Calculations with r2SCAN, carried out in VASP, provide the density of states near the Fermi level and outward shift of the neighbours of the 8 point defects in crystals that contain beryllium listed in the table below.

| crystal | crystal structure | defect | DOS within 0.4 eV of the Fermi level (states/eV per atom) | mean outward shift of neighbours (Å) |
|---|---|---|---|---|
| TiBe12 | I4/mmm | Ti-on-Be antisite (12-fold site), cell of 26 atoms | 0.21 | 0.200 |
| ZrHfBe10 | P6/mmm | Hf-on-Be antisite (site 2 of 3), cell of 36 atoms | 0.25 | 0.194 |
| BeAu | P2_13 | Au vacancy, cell of 31 atoms | 0.26 | -0.006 |
| LiBeCuIr | F-43m | Li-on-Be antisite, cell of 32 atoms | 0.27 | 0.053 |
| ScBe5 | P6/mmm | Be vacancy (6-fold site), cell of 35 atoms | 0.29 | 0.010 |
| Be2AlGaIr4 | R-3m | Be vacancy, cell of 31 atoms | 0.40 | -0.001 |
| HfBe2 | P6/mmm | Hf vacancy, cell of 35 atoms | 0.50 | 0.024 |
| Ti3Be2Ga | P-3m1 | Be-on-Ti antisite (next to 6 Be, 2 Ga and 6 Ti), cell of 36 atoms | 0.58 | -0.117 |

The largest outward shift of the neighbours in the table belongs to the Ti-on-Be antisite in TiBe12, at 0.200 Å, while the smallest is that of the Be-on-Ti antisite in Ti3Be2Ga, at -0.117 Å. In most cases, a larger outward shift of the neighbours is accompanied by a lower density of states near the Fermi level. The Hf vacancy in HfBe2 departs from this tendency: its outward shift of the neighbours is larger than that of the Au vacancy in BeAu (0.024 Å against -0.006 Å), yet its density of states near the Fermi level is higher (0.50 states/eV per atom against 0.26 states/eV per atom).